We calculated outward shift of the neighbours, maximum shift of a host atom and gap between filled and empty levels for 7 oxygen vacancies with PBE+D3, using CP2K, and put the results in the table below.

| crystal | crystal structure | defect | mean outward shift of neighbours (Å) | max. shift of a host atom (Å) | gap between filled and empty levels (eV) |
|---|---|---|---|---|---|
| SnO2 | P4_2/mnm | O vacancy, cell of 23 atoms | 0.0 | 0.08 | 0.8 |
| GeO2 | P4_2/mnm | O vacancy, cell of 23 atoms | 0.0 | 0.11 | 1.1 |
| SnO | – | O vacancy, sheet, cell of 35 atoms | -0.1 | 0.30 | 1.4 |
| TeO2 | P4_32_12 | O vacancy, cell of 23 atoms | -0.3 | 0.31 | 1.3 |
| Si2SnO6 | C2 | O vacancy (site 2 of 3), cell of 35 atoms | -0.2 | 0.43 | 3.0 |
| SiGeO4 | Pc | O vacancy (site 1 of 4), cell of 23 atoms | -0.3 | 0.63 | 4.4 |
| SiGeSn2O8 | C2/m | O vacancy (next to 1 Ge, 1 Si and 1 Sn), cell of 35 atoms | -0.1 | 0.84 | 1.5 |

The range of gap between filled and empty levels runs from 0.8 eV for the O vacancy in SnO2 up to 4.4 eV for the O vacancy in SiGeO4. There's a general trend here: the larger the gap between filled and empty levels, the larger the maximum shift of a host atom, more or less. The O vacancy in SnO and the O vacancy in TeO2 don't follow the trend. The gap between filled and empty levels of the O vacancy in SnO is 1.4 eV, that of the O vacancy in TeO2 1.3 eV, yet the O vacancy in SnO has the smaller maximum shift of a host atom: 0.30 Å against 0.31 Å. The 3 crystals that contain silicon have a mean gap between filled and empty levels of 3.0 eV, the rest 1.1 eV.